For 14 oxygen interstitials, gap between filled and empty levels and defect formation energy were calculated with r2SCAN in GPAW and are tabulated below.

```
crystal	crystal structure	defect	gap between filled and empty levels (eV)	defect formation energy (eV)
KInS2	R-3m	O interstitial, cell of 29 atoms	2.25	-0.8
K2MoO4	spinel	O interstitial, cell of 29 atoms	3.46	1.2
Al2O3	R-3c	O interstitial, cell of 41 atoms	5.62	9.5
Na3Sb	P6_3/mmc	O interstitial, cell of 25 atoms	0.94	-2.1
TiVO3	R3c	O interstitial, cell of 41 atoms	0.00	-0.9
Ge3N4	P31c	O interstitial, cell of 29 atoms	2.27	1.2
Zr4Ru2N	Fd-3m	O interstitial, cell of 29 atoms	0.00	-5.0
CaCl2	fluorite	O interstitial, cell of 25 atoms	4.71	1.0
Si3GeO8	C2	O interstitial, cell of 25 atoms	4.82	2.0
LuYCl6	P-6	O interstitial, cell of 25 atoms	3.88	0.6
SrWO4	I4_1/a	O interstitial, cell of 25 atoms	4.33	1.4
AlIn2N3	P3m1	O interstitial, cell of 25 atoms	0.78	-0.2
SnO2	I4_1/amd	O interstitial, cell of 31 atoms	1.81	4.9
ZnCO3	R-3c	O interstitial, cell of 41 atoms	4.17	3.1
```

- With 9.5 eV, the O interstitial in Al2O3 tops the table in defect formation energy. At the bottom is the O interstitial in Zr4Ru2N, with −5.0 eV.
- Crystals whose defect formation energy is higher tend to have a larger gap between filled and empty levels as well.
- An exception: the O interstitial in SnO2 has the higher defect formation energy (4.9 eV against 1.0 eV for the O interstitial in CaCl2) but a smaller gap between filled and empty levels (1.81 eV against 4.71 eV).
- Mean defect formation energy: 3.0 eV for the 7 crystals that contain oxygen, −0.8 eV for the others.

These defects carry no charge, and their energies assume atoms exchanged with the pure elements.